**Films with (11-20) faces that contain antimony: calculated mean nearest-neighbour distance and electron affinity**

I ran PBE calculations in Quantum ESPRESSO for 12 films with (11-20) faces that contain antimony, and the table gives the mean nearest-neighbour distance and electron affinity that came out of them.

| crystal | crystal structure | film | mean nearest-neighbour distance (Å) | electron affinity (eV) |
|---|---|---|---|---|
| La2AgIrSb2(11-20) | R3m | 7.1 Å | 2.75 | 3.231 |
| Na3Li3Sb2(11-20) | P3m1 | 7.6 Å | 2.93 | 2.685 |
| GaInSb2(11-20) | R3m | 9.1 Å | 2.73 | 3.951 |
| In2SbP(11-20) | R3m | 8.9 Å | 2.64 | 3.996 |
| PbSbAsO6(11-20) | P312 | 5.2 Å | 1.89 | 3.998 |
| AlGa3Sb2As2(11-20) | P3m1 | 4.2 Å | 2.48 | 3.714 |
| CaZrSb2(11-20) | R-3m | 8.4 Å | 2.91 | 3.920 |
| BaHfBiSb(11-20) | R3m | 8.8 Å | 3.00 | 3.389 |
| GaInSbAs(11-20) | R3m | 4.4 Å | 2.56 | 3.751 |
| Al2SbP(11-20) | R3m | 8.3 Å | 2.44 | 4.173 |
| Ga2BiSb(11-20) | R3m | 8.9 Å | 2.71 | 3.985 |
| Ga3SbAsP(11-20) | P3m1 | 6.2 Å | 2.46 | 4.631 |

Of all the crystals here, Ga3SbAsP(11-20) has the largest electron affinity (4.631 eV), while Na3Li3Sb2(11-20) has the smallest (2.685 eV). As a tendency, the electron affinity falls as the mean nearest-neighbour distance rises in this table. The tendency does not hold for GaInSb2(11-20) and AlGa3Sb2As2(11-20). The mean nearest-neighbour distance of GaInSb2(11-20) is 2.73 Å and that of AlGa3Sb2As2(11-20) is 2.48 Å, but the electron affinity of GaInSb2(11-20), 3.951 eV, is larger than the 3.714 eV of AlGa3Sb2As2(11-20). If I take the 3 crystals that contain phosphorus, their electron affinities average 4.267 eV. For the rest of the table the average is 3.625 eV. Compare AlGa3Sb2As2(11-20) with Ga3SbAsP(11-20). With 2.48 Å and 2.46 Å, the two are almost alike in mean nearest-neighbour distance, yet the electron affinity is 3.714 eV for AlGa3Sb2As2(11-20) and 4.631 eV for Ga3SbAsP(11-20).